For 10 crystals of two elements, the table gives the band gap and minimum optical phonon frequency as calculated with PBE+D2 in Quantum ESPRESSO.

| crystal | structure | band gap (eV) | min. optical phonon at Γ (cm⁻¹) |
|---|---|---|---|
| Li2Te | antifluorite | 2.46 | 339.4 |
| Li2Se | antifluorite | 2.98 | 329.7 |
| Mg4N | Pm-3m | 0.00 | 228.8 |
| AlN | wurtzite | 4.13 | 226.4 |
| ScAl3 | Cu3Au type | 0.00 | 214.1 |
| MgCl2 | R-3m | 5.59 | 150.6 |
| Si5Ge3 | P-43m | 0.45 | 93.0 |
| Rb2S | antifluorite | 2.08 | 87.8 |
| Rb2Te | antifluorite | 1.98 | 80.8 |
| GaP | wurtzite | 1.41 | 70.3 |

Knowing the minimum optical phonon frequency of a crystal here says little about its band gap. The minimum optical phonon frequency ranges from 70.3 cm⁻¹ for GaP to 339.4 cm⁻¹ for Li2Te. A nearly equal minimum optical phonon frequency, 228.8 cm⁻¹ for Mg4N and 226.4 cm⁻¹ for AlN, does not mean a similar band gap. The values are 0.00 eV and 4.13 eV.

The band gaps obtained with PBE+D2 are typically smaller than those found by measurement.